Minimum direct gap, density, formation energy and volume per atom: calculated values for crystals that contain selenium

For 9 crystals that contain selenium, the minimum direct gap, density, formation energy and volume per atom were calculated with PW91 in VASP. The results are listed in the table below.

```json
[
  {"crystal": "Pb4Te2SeS", "structure": "P2/m", "minimum direct gap (eV)": 0.584, "density (g/cm³)": 7.83, "formation energy (eV/atom)": -0.4882, "volume per atom (Å³)": 31.7},
  {"crystal": "SrAl2B2Se7", "structure": "R32", "minimum direct gap (eV)": 1.884, "density (g/cm³)": 3.11, "formation energy (eV/atom)": -0.6444, "volume per atom (Å³)": 31.9},
  {"crystal": "Cd2SnPb2Se5", "structure": "R3m", "minimum direct gap (eV)": 0.453, "density (g/cm³)": 7.12, "formation energy (eV/atom)": -0.5182, "volume per atom (Å³)": 26.9},
  {"crystal": "YHSe", "structure": "P-6m2", "minimum direct gap (eV)": 1.924, "density (g/cm³)": 5.60, "formation energy (eV/atom)": -1.4818, "volume per atom (Å³)": 16.7},
  {"crystal": "MgPbSe2", "structure": "R-3m", "minimum direct gap (eV)": 0.915, "density (g/cm³)": 6.38, "formation energy (eV/atom)": -0.8978, "volume per atom (Å³)": 25.3},
  {"crystal": "ZrHfSe4", "structure": "P-4m2", "minimum direct gap (eV)": 0.372, "density (g/cm³)": 6.72, "formation energy (eV/atom)": -1.0781, "volume per atom (Å³)": 24.1},
  {"crystal": "Mg3SeS2", "structure": "P3m1", "minimum direct gap (eV)": 2.662, "density (g/cm³)": 2.47, "formation energy (eV/atom)": -1.4017, "volume per atom (Å³)": 24.2},
  {"crystal": "MgCdSe2", "structure": "R-3m", "minimum direct gap (eV)": 0.776, "density (g/cm³)": 5.47, "formation energy (eV/atom)": -0.8651, "volume per atom (Å³)": 22.4},
  {"crystal": "Mg2Zn2SeS3", "structure": "P3m1", "minimum direct gap (eV)": 1.858, "density (g/cm³)": 3.28, "formation energy (eV/atom)": -1.1093, "volume per atom (Å³)": 22.4}
]
```

- The minimum direct gap ranges from 0.372 eV for ZrHfSe4 to 2.662 eV for Mg3SeS2.
- With some exceptions, the crystals with larger minimum direct gaps are those with lower densities.
- Compare Pb4Te2SeS (minimum direct gap 0.584 eV, density 7.83 g/cm³) with ZrHfSe4 (minimum direct gap 0.372 eV, density 6.72 g/cm³). The minimum direct gap is larger for Pb4Te2SeS, but the density is higher, contrary to the tendency.
- The mean minimum direct gap is 0.651 eV for the 3 crystals that contain lead and 1.579 eV for all others.